# Mean nearest-neighbour distance and density across crystals of space group R-3m

The table below collects the mean nearest-neighbour distance and density for 21 crystals of space group R-3m, computed with SevenNet-0 in SevenNet. Mean atomic mass is different: there is no calculation behind it, just the chemical formula.

| crystal | mean atomic mass (u) | mean nearest-neighbour distance (Å) | density (g/cm³) |
|---|---|---|---|
| YCuO2 | 46 | 1.9482 | 4.9 |
| KGdS2 | 65 | 2.9075 | 4.0 |
| Rh3Pb2Se2 | 126 | 2.5989 | 10.2 |
| SiGe3 | 61 | 2.4412 | 4.5 |
| Ta7Co6 | 125 | 2.5585 | 14.3 |
| MnS | 43 | 2.5633 | 4.3 |
| RuSi | 65 | 2.5247 | 7.8 |
| CoNi3Si8 | 38 | 2.3262 | 4.8 |
| CoNiSi4 | 38 | 2.3146 | 4.9 |
| GaP | 50 | 2.3138 | 4.0 |
| Hf3Ti2N5 | 70 | 2.1958 | 10.7 |
| NiRuGe4 | 75 | 2.5064 | 7.5 |
| InFe2Co4Si | 61 | 2.3877 | 8.4 |
| TaNbC2 | 74 | 2.2408 | 10.9 |
| Si3Sn | 51 | 2.4063 | 3.6 |
| MgAl | 26 | 3.0012 | 2.2 |
| Ba2Ga2HgO6 | 65 | 2.0130 | 6.0 |
| ZnSiN2 | 30 | 1.9991 | 5.7 |
| TiMo3 | 84 | 2.7355 | 8.7 |
| LiAuCl2 | 69 | 2.6406 | 5.8 |
| ZrTiO4 | 34 | 2.1123 | 5.4 |

- Most of the time, the crystal with the higher mean atomic mass is also the one with the higher density.
- Not every pair fits. With 65 u, KGdS2 has a higher mean atomic mass than ZnSiN2 (30 u), and still its density of 4.0 g/cm³ is lower than that of ZnSiN2, 5.7 g/cm³.
- Here KGdS2 has the heavier atoms, yet it is less dense than ZnSiN2. The reason is space: each atom of KGdS2 occupies 26.9 Å³, compared with 8.8 Å³ for ZnSiN2. Since density is mean atomic mass divided by volume per atom, that settles it.
- If we look down the density column, Ta7Co6 has the highest density, 14.3 g/cm³, while MgAl has the lowest density, 2.2 g/cm³.
- Look at Hf3Ti2N5 and LiAuCl2. Their mean atomic mass is nearly the same (70 u, 69 u), but the density is not: 10.7 g/cm³ for Hf3Ti2N5, 5.8 g/cm³ for LiAuCl2.